Calculated density and mean nearest-neighbour distance for crystals of space group P-4m2

Calculated density and mean nearest-neighbour distance for 14 crystals of space group P-4m2 are tabulated here. Method: EAM, program: LAMMPS 22 Jul 2025. The mean atomic mass is not a calculated result. It follows from the formula.

| crystal | density (g/cm³) | mean nearest-neighbour distance (Å) | mean atomic mass (u) |
|---|---|---|---|
| TaPt2W5 | 18.5 | 2.628 | 186.29 |
| W7Mo | 17.3 | 2.622 | 172.85 |
| Ta5Pt2W | 17.3 | 2.675 | 184.84 |
| Fe2Co3Pt3 | 14.7 | 2.567 | 109.22 |
| Fe4Ni7Pt5 | 14.1 | 2.540 | 100.60 |
| Co3Cu3Pt2 | 13.3 | 2.553 | 94.70 |
| Co3Ni3Pt2 | 13.2 | 2.542 | 92.88 |
| Co3Ni3PtW | 12.9 | 2.535 | 91.47 |
| Cu7Ag2Au3 | 12.2 | 2.674 | 104.29 |
| AlPtMo6 | 10.2 | 2.601 | 99.72 |
| Fe2Co3Pd3 | 9.8 | 2.593 | 75.97 |
| Fe2Co2Ni7Cu | 8.7 | 2.496 | 58.66 |
| Fe2Co3Ni3 | 8.6 | 2.509 | 58.07 |
| Fe3Co2Ni3 | 8.5 | 2.504 | 57.69 |

As a rule, though not without exceptions, a crystal with a higher mean atomic mass also has a larger mean nearest-neighbour distance. Fe4Ni7Pt5 and Fe2Co3Pd3 run against this: Fe4Ni7Pt5 has the higher mean atomic mass (100.60 u against 75.97 u), yet its mean nearest-neighbour distance is smaller, 2.540 Å against 2.593 Å. Likewise, W7Mo has a higher mean atomic mass than Cu7Ag2Au3 (172.85 u against 104.29 u) while its mean nearest-neighbour distance (2.622 Å) is smaller than that of Cu7Ag2Au3 (2.674 Å). Along Fe2Co3Ni3 2.509 Å, Fe2Co3Pd3 2.593 Å, Fe2Co3Pt3 2.567 Å, one element moves down its group, but the mean nearest-neighbour distance neither rises nor falls all the way. Of all entries, Ta5Pt2W has the largest mean nearest-neighbour distance at 2.675 Å, while Fe2Co2Ni7Cu has the smallest at 2.496 Å.